### Calculated minimum direct gap and electron affinity of single layers

Listed here are the minimum direct gap and electron affinity of 10 single layers, each value calculated with PW91 in GPAW.

\begin{tabular}{lrr}
\hline
crystal & minimum direct gap (eV) & electron affinity (eV) \\
\hline
BN & 4.684 & 1.28 \\
MgBr2 & 4.777 & 2.69 \\
Mg2GeBr6 & 3.386 & 3.49 \\
Mg2SnBr6 & 3.230 & 3.49 \\
WTe2 & 1.054 & 3.71 \\
ZnCdCl4 & 4.023 & 3.90 \\
GaTe & 1.678 & 3.93 \\
WS2 & 1.796 & 3.99 \\
PtO2 & 2.145 & 5.37 \\
PbO2 & 1.673 & 6.83 \\
\hline
\end{tabular}

- No crystal here has a minimum direct gap above that of MgBr2 (4.777 eV) or below that of WTe2 (1.054 eV).
- As a rule, the minimum direct gap falls as the electron affinity rises in this table, though not in every case.
- The tendency does not hold for PtO2 and WTe2. The electron affinity of PtO2 is larger (5.37 eV against 3.71 eV), but its minimum direct gap (2.145 eV) is larger than that of WTe2 (1.054 eV).
- The minimum direct gap of ZnCdCl4 is 4.023 eV and that of GaTe is 1.678 eV, although the electron affinity of the two hardly differs (3.90 eV and 3.93 eV).